Calculations with LDA in VASP 6.6.1 yield the minimum direct gap, effective electron mass and formation energy for 6 crystals of space group Pm that contain tellurium. These values make up the table.

| crystal | minimum direct gap (eV) | electron mass (mₑ) | formation energy (eV/atom) |
|---|---|---|---|
| Na2TeH2O | 1.61 | 0.29 | −0.9008 |
| ScSb3Te5Se | 0.41 | 0.23 | −0.4254 |
| Zn3BeCd4Te8 | 0.98 | 0.09 | −0.3357 |
| Mg3Cd4HgTe8 | 0.82 | 0.08 | −0.5037 |
| Zn5CdHg2Te8 | 0.46 | 0.05 | −0.3038 |
| MgCd2HgTe4 | 0.48 | 0.05 | −0.4185 |

The effective electron mass mostly falls as the formation energy rises. One exception is ScSb3Te5Se. Its formation energy of −0.4254 eV/atom exceeds the −0.5037 eV/atom of Mg3Cd4HgTe8, but its effective electron mass (0.23 mₑ) is larger than that of Mg3Cd4HgTe8 (0.08 mₑ).